For 7 crystals that contain tellurium, the table reports the formation energy and maximum atomic spin moment, computed at the PBE level in SIESTA 5.4.2. The column of mean atomic mass is computed from composition, not from the calculations.

| crystal | structure | mean atomic mass (u) | formation energy (eV/atom) | max. spin moment of an atom (μB) |
|---|---|---|---|---|
| MnGe3Te4 | Cmmm | 97.9 | −0.090 | 4.473 |
| MnSn3Te4 | Pm-3m | 115.2 | −0.208 | 4.471 |
| RbFeTe2 | C2/c | 99.1 | −0.497 | 3.019 |
| KFeTe2 | C2/c | 87.5 | −0.469 | 2.975 |
| VAuTe2 | P-3m1 | 125.8 | −0.052 | 2.336 |
| MoTe2 | Pa-3 | 117.0 | 0.122 | 1.908 |
| Mg3CdNi2Te6 | Pm | 89.0 | −0.284 | 0.926 |

MnGe3Te4 shows the largest maximum atomic spin moment in the set, 4.473 μB, while Mg3CdNi2Te6 shows the smallest, 0.926 μB. These data do not suggest a clear dependence of the maximum atomic spin moment on the formation energy.